### Calculated product of resistivity and mean free path, Drude plasma energy and formation energy of crystals of space group Imma

Here we compare 9 crystals of space group Imma in terms of their product of resistivity and mean free path, Drude plasma energy and formation energy. The values were computed with r2SCAN, using the unnamed plane-wave code.

```
crystal  resistivity × mean free path (×10⁻¹⁶ Ω m²)  Drude plasma energy (eV)  formation energy (eV/atom)
AlCuW                                         23.20                       3.3                       -0.12
AlCuMo                                        18.48                       3.3                       -0.20
WMoN                                          10.21                       5.0                       -0.24
TaAlCu                                        15.42                       3.7                       -0.32
TiAlCu                                        14.87                       3.8                       -0.40
BaIn2                                         66.61                       2.1                       -0.65
LaIn2                                         22.11                       2.8                       -0.67
VMoN                                          16.57                       3.4                       -0.68
TiMoN                                         12.25                       3.9                       -0.91
```

- Of the crystals in the table, AlCuW has the highest formation energy, at -0.12 eV/atom, and TiMoN the lowest, at -0.91 eV/atom.
- No clear connection between the formation energy and the product of resistivity and mean free path emerges from these data.
- For the 4 crystals that contain copper, the formation energy averages -0.26 eV/atom. The other crystals in the table average -0.63 eV/atom.